# A table of electron affinity, surface energy, minimum direct gap and ionisation energy for films that contain antimony

This table lists the electron affinity, surface energy, minimum direct gap and ionisation energy of 8 films that contain antimony. The values were calculated with r2SCAN in GPAW.

\begin{tabular}{lrrrrrr}
\hline
crystal & crystal structure & film & electron affinity (eV) & surface energy (J/m²) & minimum direct gap (eV) & ionisation energy (eV) \\
\hline
Ga6SbAs5(10-10) & P31m & 6.1 Å & 4.457 & 0.645 & 1.40 & 5.427 \\
In3SbAsP(010) & Cm & 4.4 Å & 3.527 & 0.447 & 1.86 & 5.296 \\
InAlSb2(11-20) & P3m1 & 6.7 Å & 4.432 & 0.493 & 1.19 & 5.202 \\
Al2InSbAs2(100) & Imm2 & 6.3 Å & 4.774 & 0.690 & 0.74 & 5.157 \\
Ga3Sb2As(100) & I-4m2 & 4.2 Å & 4.014 & 0.485 & 1.03 & 5.046 \\
AlIn2Sb2As(010) & Imm2 & 19.8 Å & 4.104 & 0.474 & 0.69 & 4.795 \\
Na3Sb(110) & Fm-3m & 5.3 Å & 2.460 & 0.362 & 0.58 & 3.042 \\
KCdSb(100) & P4/nmm & 4.8 Å & 2.076 & 0.356 & 0.91 & 2.981 \\
\hline
\end{tabular}

The electron affinity and the surface energy seem to rise together. There may be exceptions to this. One exception can be seen when AlIn2Sb2As(010) is compared with Ga3Sb2As(100). AlIn2Sb2As(010) has the larger electron affinity, 4.104 eV against 4.014 eV. But its surface energy is lower, 0.474 J/m² against 0.485 J/m². The table spans values of the surface energy from 0.356 J/m² to 0.690 J/m². The top value is found for Al2InSbAs2(100). The bottom value is found for KCdSb(100). The 5 crystals that contain arsenic have a mean surface energy of 0.548 J/m². The other crystals have a mean surface energy of 0.404 J/m².